**Calculated mean nearest-neighbour distance and band gap for crystals of space group P2_1/m**

The table lists the mean nearest-neighbour distance and band gap of 6 crystals of space group P2_1/m, all calculated with r2SCAN in the unnamed plane-wave code.

| crystal | mean nearest-neighbour distance (Å) | band gap (eV) |
|---|---|---|
| BeGa2O4 | 1.731 | 3.48 |
| TaNbO5 | 1.874 | 2.68 |
| Si3Ge | 2.366 | 0.49 |
| Al2Ni | 2.475 | 0.00 |
| NbMo | 2.743 | 0.00 |
| Ti2CoNiSi2 | 2.375 | 0.00 |

Crystals with a larger mean nearest-neighbour distance mostly have a smaller band gap.